# Table of volume per atom and net spin moment per atom, crystals of three elements

Below, 11 crystals of three elements with their volume per atom and net spin moment per atom, each value calculated at the PBEsol level in VASP 6.6.1.

```
crystal,volume per atom (Å³),net moment per atom (μB)
Y6CoBr10 (P-1),29.993,0.059
EuZnGe (Immm),21.354,2.327
HoIr2Sn2 (I4/mmm),20.904,0.698
TiAlAg6 (Pmm2),16.254,0.055
Mn2ZnAg (P4/mmm),14.104,0.000
CrCoAs2 (Pmc2_1),13.537,0.371
Mn3Zn4Pt (Cmmm),13.260,1.139
Sc2Fe17C3 (R-3m),11.084,1.306
MnCoNi2 (F-43m),10.901,1.432
CoNi2Cu (C2/m),10.599,0.682
VCrO4 (Cmmm),9.485,0.499
```

Knowing the net spin moment per atom of a crystal here tells you little about its volume per atom. Net spin moment per atom ranges from 0.000 μB for Mn2ZnAg to 2.327 μB for EuZnGe.